Table of surface energy and band gap for films that contain zinc

Listed here are the surface energy and band gap of 10 films that contain zinc, each value calculated with PBEsol in VASP 6.6.1.

```
crystal            crystal structure   film  surface energy (J/m²)  band gap (eV)
Mg2ZnO3(001)                    Immm  4.5 Å                    2.4           0.40
ScZn3(0001)                 P6_3/mmc  6.5 Å                    1.3           0.00
MgZn2O3(11-20)                  P3m1  9.7 Å                    1.2           1.59
GdZn(110)                  CsCl type  5.0 Å                    1.1           0.00
MgZnCd2O4(11-20)                P3m1  6.8 Å                    0.9           0.96
CaZn2P2(11-20)                 P-3m1  4.0 Å                    0.8           1.66
Zn2CdSeS2(100)                  Imm2  3.9 Å                    0.4           2.32
ZnTe(11-20)                 wurtzite  4.3 Å                    0.3           2.75
Zn2Cd2TeS3(11-20)               P3m1  4.0 Å                    0.2           2.64
ZnHg2Te2Se(100)                 Imm2  4.4 Å                    0.2           1.24
```

The surface energy and the band gap tend to move in opposite directions, with some exceptions. One deviation concerns Zn2CdSeS2(100) and ZnHg2Te2Se(100): with 0.4 J/m² against 0.2 J/m², Zn2CdSeS2(100) has the higher surface energy, yet its band gap, 2.32 eV, is larger than the 1.24 eV of ZnHg2Te2Se(100). The 3 crystals that contain tellurium have a mean surface energy of 0.2 J/m², the others one of 1.2 J/m².